### Crystals of three elements and their volumes per atom

For 11 crystals of three elements, we calculated the volumes per atom with PBEsol, running VASP 6.6.1. Here is what came out. The mean atomic mass is not a calculated result. It follows directly from the formula.

<table>
<tr><th>crystal</th><th>structure</th><th>volume per atom (Å³)</th><th>mean atomic mass (u)</th></tr>
<tr><td>Na2MgSe2</td><td>Ibam</td><td>25.107</td><td>45.65</td></tr>
<tr><td>HgZnTe2</td><td>P4/mmm</td><td>25.107</td><td>130.29</td></tr>
<tr><td>AlAgAu</td><td>R3m</td><td>16.403</td><td>110.61</td></tr>
<tr><td>CoAgGe2</td><td>Pmn2_1</td><td>15.887</td><td>78.02</td></tr>
<tr><td>LuYFe4</td><td>F-43m</td><td>14.706</td><td>81.21</td></tr>
<tr><td>TiNiSi</td><td>P-62m</td><td>12.791</td><td>44.88</td></tr>
<tr><td>MgZn7O8</td><td>Cm</td><td>11.858</td><td>38.12</td></tr>
<tr><td>ScGa5N6</td><td>R3</td><td>11.811</td><td>39.80</td></tr>
<tr><td>Ta3AlC4</td><td>C2/m</td><td>10.645</td><td>77.23</td></tr>
<tr><td>ScHO2</td><td>Pnma</td><td>9.665</td><td>19.49</td></tr>
<tr><td>CrMoB8</td><td>C2/m</td><td>7.861</td><td>23.44</td></tr>
</table>

On the whole, the mean atomic mass follows the volume per atom upward, although some crystals may not fit the trend. A case that breaks the pattern is Na2MgSe2 next to LuYFe4. Its volume per atom is larger, 25.107 Å³ compared with 14.706 Å³, and still its mean atomic mass is lower, 45.65 u compared with 81.21 u. A further exception is TiNiSi compared with Ta3AlC4. Although the volume per atom of TiNiSi is larger (12.791 Å³ versus 10.645 Å³), its mean atomic mass is lower (44.88 u versus 77.23 u).